## Computed maximum gap near the Fermi level, maximum shift of a host atom, maximum atomic spin moment and defect formation energy for point defects in crystals that contain magnesium

All values of maximum gap near the Fermi level, maximum shift of a host atom, maximum atomic spin moment and defect formation energy in the table refer to 8 point defects in crystals that contain magnesium and were computed with VASP at the PBEsol level.

| crystal | crystal structure | defect | max. gap near the Fermi level (eV) | max. shift of a host atom (Å) | max. spin moment of an atom (μB) | defect formation energy (eV) |
|---|---|---|---|---|---|---|
| CaMgC2O6 | R-3 | Mg vacancy, cell of 39 atoms | 5.038 | 0.2 | 0.1 | 9.29 |
| Mg5ZnO6 | C2/m | Mg vacancy (site 1 of 3), cell of 23 atoms | 3.635 | 0.1 | 0.2 | 8.26 |
| Mg2NCl | R-3m | Mg vacancy, cell of 27 atoms | 2.367 | 0.2 | 0.3 | 4.82 |
| MgZnO2 | Pmn2_1 | Zn vacancy, +2% biaxial strain in the (001) plane, cell of 31 atoms | 2.041 | 0.3 | 0.3 | 5.97 |
| Mg2FeH6 | Fm-3m | Mg vacancy, cell of 35 atoms | 1.487 | 0.1 | 0.5 | 4.51 |
| Mg2ZnCdO4 | Pm | Mg vacancy (site 2 of 2), cell of 31 atoms | 1.423 | 0.4 | 0.3 | 8.61 |
| Mg4HfN4 | P-43m | N interstitial, cell of 37 atoms | 0.856 | 0.6 | 0.3 | 1.62 |
| MgZnSe2 | P3m1 | H interstitial, cell of 37 atoms | 0.765 | 0.1 | 0.2 | 1.87 |

The maximum gap near the Fermi level and the defect formation energy tend to increase together, so that crystals whose maximum gap near the Fermi level is larger mostly show a higher defect formation energy. This trend does not hold for every pair, however. Of the Mg vacancy in Mg2NCl and the Mg vacancy in Mg2ZnCdO4, the Mg vacancy in Mg2NCl has the larger maximum gap near the Fermi level (2.367 eV against 1.423 eV), yet its defect formation energy (4.82 eV) is lower than that of the Mg vacancy in Mg2ZnCdO4 (8.61 eV). All defects are neutral, and their energies refer to atoms exchanged with the pure elements.